# Grüneisen parameter and density for crystals of two elements

The data set covers 18 crystals of two elements. For each crystal it gives Grüneisen parameter and density, calculated with PET-OMAD-S using UPET 0.3.1.

| crystal | structure | Grüneisen parameter at 300 K | density (g/cm³) |
|---|---|---|---|
| MgS | P6_3mc | 0.37 | 2.076 |
| HfS2 | P2_1/c | 0.58 | 6.928 |
| GaSb | R-3m | 0.60 | 5.527 |
| BeSe | zinc blende | 0.83 | 4.325 |
| CaSe | P6_3/mmc | 1.17 | 3.185 |
| BaS | rock salt | 1.37 | 4.403 |
| TaMo | P4/nmm | 1.57 | 14.018 |
| WP | I4_1md | 1.60 | 12.486 |
| NaF | rock salt | 1.63 | 2.778 |
| PtBi2 | Pa-3 | 1.70 | 13.426 |
| V2Sn | I4/mmm | 1.73 | 7.938 |
| AlRh | NiAs type | 1.77 | 7.797 |
| CaHg | CsCl type | 1.77 | 7.773 |
| InAs | rock salt | 1.91 | 6.965 |
| In2Pt | antifluorite | 1.97 | 10.892 |
| CdPt | WC type | 2.37 | 15.206 |
| AgPd3 | Cu3Au type | 2.47 | 11.821 |
| AgIr3 | Cu3Au type | 2.82 | 19.448 |

- The Grüneisen parameter ranges from 0.37 for MgS to 2.82 for AgIr3.
- The densities mostly follow the Grüneisen parameters. A crystal with a larger Grüneisen parameter usually has a higher density.
- InAs and TaMo are one exception to this. The Grüneisen parameter of InAs is larger (1.91 against 1.57). Its density is lower (6.965 g/cm³ against 14.018 g/cm³).
- WP and NaF share almost the same Grüneisen parameter: 1.60 against 1.63. Their density differs clearly: 12.486 g/cm³ against 2.778 g/cm³.